### Calculated mean nearest-neighbour distance, Fermi velocity and density of crystals of two elements

Below are 10 crystals of two elements with their mean nearest-neighbour distance, Fermi velocity and density. The values come from r2SCAN calculations in VASP.

```
crystal,mean nearest-neighbour distance (Å),mean Fermi velocity (×10⁵ m/s),density (g/cm³)
NdO (rock salt),2.506,3.2,8.456
AgPt (CsCl type),2.765,3.3,15.451
NbFe3 (Fm-3m),2.568,4.1,8.296
NiCu2 (Immm),2.488,4.9,9.292
FePd3 (P4/mmm),2.660,5.3,10.832
LiAu (NiAs type),2.657,8.0,9.230
LuGa3 (Cu3Au type),2.949,8.3,8.796
Ag3Sn (Imm2),2.921,10.5,9.672
MgAu2 (I4/mmm),2.817,11.5,13.209
ZnCd (Fd-3m),2.889,16.3,7.955
```

- There is a general tendency for the mean nearest-neighbour distance to increase with the Fermi velocity.
- NiCu2 and AgPt go against this: NiCu2 has the higher Fermi velocity (4.9 ×10⁵ m/s against 3.3 ×10⁵ m/s), yet its mean nearest-neighbour distance is smaller (2.488 Å against 2.765 Å).
- Likewise, MgAu2 and LuGa3 do not follow the pattern. MgAu2 has the higher Fermi velocity, 11.5 ×10⁵ m/s against 8.3 ×10⁵ m/s. Its mean nearest-neighbour distance, however, is smaller than the one obtained for LuGa3: 2.817 Å compared with 2.949 Å.